**Calculated elastic constant C13, elastic constant C12 and elastic constant C11 for crystals that contain carbon**

We report the elastic constant C13, elastic constant C12 and elastic constant C11 of 10 crystals that contain carbon. All values were computed with PET-OMAD-S in UPET 0.3.1.

| crystal | C13 (GPa) | C12 (GPa) | C11 (GPa) |
|---|---|---|---|
| NbW2CN2 (P3m1) | 211.3 | 205.5 | 561.8 |
| Si4Ge3Pb2C3 (P3m1) | 45.2 | 60.9 | 152.2 |
| HfMoC (R3m) | 116.1 | 129.9 | 320.5 |
| Zr4Sb4C (I4/mmm) | 58.6 | 43.9 | 88.0 |
| Ge5C3 (P3m1) | 21.2 | 76.9 | 249.0 |
| TiGeSnC (P3m1) | 73.4 | 63.1 | 111.8 |
| Ti4CN3 (P4/mmm) | 116.5 | 202.8 | 495.9 |
| Ta2WMo2C5 (P3m1) | 178.8 | 171.3 | 529.0 |
| Nb2Si4Ge3C3 (P3m1) | 60.7 | 111.4 | 173.6 |
| Zr2Ta2CN (P3m1) | 112.6 | 95.2 | 325.5 |

At 205.5 GPa, NbW2CN2 shows the highest elastic constant C12 of the set. Zr4Sb4C shows the lowest, with 43.9 GPa. We observe a positive trend between the elastic constant C11 and the elastic constant C12. Exceptions may occur. Si4Ge3Pb2C3 and TiGeSnC form an exception. Si4Ge3Pb2C3 leads in elastic constant C11, with 152.2 GPa against 111.8 GPa. Its elastic constant C12 is lower nonetheless, with 60.9 GPa against 63.1 GPa. The 3 crystals that contain nitrogen have a mean elastic constant C12 of 167.8 GPa. The remaining crystals average 93.9 GPa.